# Surface energy and band gap across films that contain thallium

The table lists the surface energy and band gap of 11 films that contain thallium. All values were calculated with PBEsol in Quantum ESPRESSO.

| crystal | crystal structure | film | surface energy (J/m²) | band gap (eV) |
|---|---|---|---|---|
| NaTl(001) | Fd-3m | 3.7 Å | 0.371 | 0.000 |
| VTl2CS(11-20) | P-6m2 | 6.9 Å | 0.301 | 0.000 |
| TlMo3Te3(0001) | P6_3/m | 6.8 Å | 0.892 | 0.000 |
| LaTl3(111) | Cu3Au type | 11.1 Å | 0.713 | 0.000 |
| TlCu2Se2(101) | I4/mmm | 3.7 Å | 0.376 | 0.000 |
| BaTl2(11-20) | P6_3/mmc | 10.5 Å | 0.648 | 0.000 |
| TlCuSe2(110) | I-42d | 8.3 Å | 0.353 | 0.181 |
| Tl3AsSe3(11-20) | R3m | 4.9 Å | 0.243 | 1.687 |
| TlSn2SbO6(010) | Amm2 | 5.8 Å | 0.515 | 2.652 |
| KTlBr2(11-20) | P-3m1 | 9.0 Å | 0.180 | 3.177 |
| Na4TlBrCl4(11-20) | R-3m | 4.1 Å | 0.218 | 4.212 |

The band gap mostly goes down as the surface energy goes up. TlSn2SbO6(010) and VTl2CS(11-20) run the other way. The surface energy of TlSn2SbO6(010), at 0.515 J/m², is higher than the 0.301 J/m² of VTl2CS(11-20), yet the band gap of TlSn2SbO6(010) is larger, at 2.652 eV against 0.000 eV. TlMo3Te3(0001) has the highest surface energy in the table, at 0.892 J/m². KTlBr2(11-20) has the lowest surface energy, at 0.180 J/m².